Here we look at 6 silicon-doped crystals. For each one, the maximum atomic spin moment and gap between filled and empty levels were computed with PBE, using SIESTA, and the results are collected in the table.

| crystal | crystal structure | defect | max. spin moment of an atom (μB) | gap between filled and empty levels (eV) |
|---|---|---|---|---|
| NaGe2N3 | Cmc2_1 | Si-doped, cell of 36 atoms | 0.61 | 0.857 |
| KMg3ZnAsO3 | Amm2 | Si-doped, cell of 36 atoms | 0.59 | 0.099 |
| Cs2Tl2Cl3F3 | R3m | Si-doped, cell of 30 atoms | 0.51 | 0.365 |
| Al2O3 | R-3c | Si-doped, cell of 40 atoms | 0.48 | 0.390 |
| Al2GaIn3N6 | P3m1 | Si-doped, cell of 36 atoms | 0.45 | 0.000 |
| InAlN2 | Cm | Si-doped, cell of 36 atoms | 0.40 | 0.000 |

For maximum atomic spin moment, the table runs from 0.40 μB for Si-doped InAlN2 up to 0.61 μB for Si-doped NaGe2N3. As a rough rule, crystals with a larger maximum atomic spin moment also tend to have a larger gap between filled and empty levels. The trend breaks for Si-doped KMg3ZnAsO3 and Si-doped Al2O3: Si-doped KMg3ZnAsO3 has a larger maximum atomic spin moment (0.59 μB, against 0.48 μB for Si-doped Al2O3), but the gap between filled and empty levels of Si-doped KMg3ZnAsO3 is smaller, at 0.099 eV against 0.390 eV. If we take only the crystals that contain aluminium, there are 3 of them, and their mean maximum atomic spin moment is 0.44 μB. The remaining ones come to 0.57 μB.